The following data cover 15 crystals of space group P1. Their formation energy and band gap were calculated with PBEsol, using Quantum ESPRESSO. Mean atomic masses are taken from the formulae and do not come from the calculations.

| crystal | mean atomic mass (u) | formation energy (eV/atom) | band gap (eV) |
|---|---|---|---|
| PtPb3P2 | 146 | 0.00 | 0.00 |
| GeSnBi2Te5 | 139 | -0.16 | 0.00 |
| Zn2Cd3Hg5Te10 | 137 | -0.24 | 0.00 |
| AlIn4SbAsP3 | 78 | -0.22 | 0.54 |
| GaIn5As2P4 | 76 | -0.22 | 0.36 |
| AlGa3In4As4P4 | 70 | -0.28 | 0.51 |
| Fe4Sb3AsS4 | 66 | -0.50 | 0.54 |
| Ga5SbAs2N2 | 65 | -0.19 | 0.00 |
| Al3GaPb2O8 | 50 | -2.30 | 3.79 |
| Si3GeSnC | 48 | 0.22 | 0.21 |
| Zr7HfO16 | 45 | -3.54 | 3.58 |
| HfSi2Ge2Sn3O16 | 41 | -2.01 | 2.99 |
| SiGe3N4O2 | 33 | -0.93 | 3.28 |
| Ti3GeN4O2 | 30 | -1.57 | 2.24 |
| BPSO3 | 20 | -1.80 | 4.75 |

The band gaps and formation energies broadly run in opposite directions: crystals with a larger band gap mostly show a lower formation energy. Si3GeSnC is an exception: its band gap is larger than that of Zn2Cd3Hg5Te10 (0.21 eV against 0.00 eV), yet its formation energy is higher (0.22 eV/atom against -0.24 eV/atom). The comparison of BPSO3 with Zr7HfO16 gives a further exception. The band gap is 4.75 eV for BPSO3 and 3.58 eV for Zr7HfO16, so BPSO3 has the larger band gap, yet its formation energy of -1.80 eV/atom is higher than the value of -3.54 eV/atom for Zr7HfO16.